### Table of density, shear modulus and bulk modulus for crystals that contain tungsten

Calculated density, shear modulus and bulk modulus are given here for 11 crystals that contain tungsten. The method is PBEsol, and the program is the unnamed code.

```
crystal           density (g/cm³)  shear modulus (GPa)  bulk modulus (GPa)
W2MoS9 (Cmmm)                 3.8                40.05                  76
W4C3 (Cmmm)                  16.5               210.35                 380
Al2W (Cmmm)                   8.8                61.14                 157
VWB4 (Pmma)                   9.4               191.30                 320
TaW12Mo (P-1)                18.7               148.74                 313
Al10WMo (P321)                5.0               102.38                 130
TaCo6W (P-6m2)               13.2               148.86                 295
TiIrWMo (F-43m)              14.4               121.98                 277
TiTa2CrW2 (C2/m)             14.4                98.16                 239
W2C (Pnnm)                   17.1               182.32                 356
PtWGe2 (Heusler)             14.6                77.56                 204
```

The density and the bulk modulus tend to rise together in this table. One exception is PtWGe2. Its density of 14.6 g/cm³ exceeds the 9.4 g/cm³ of VWB4. Its bulk modulus, 204 GPa, is nevertheless lower than the 320 GPa of VWB4. The tendency also fails for TaW12Mo and W4C3. TaW12Mo has the higher density, with 18.7 g/cm³ compared with 16.5 g/cm³. Its bulk modulus of 313 GPa is nonetheless lower than the value of 380 GPa for W4C3. The mean density is 15.4 g/cm³ for crystals that contain tantalum. There are 3 of them. The remaining crystals average 11.2 g/cm³.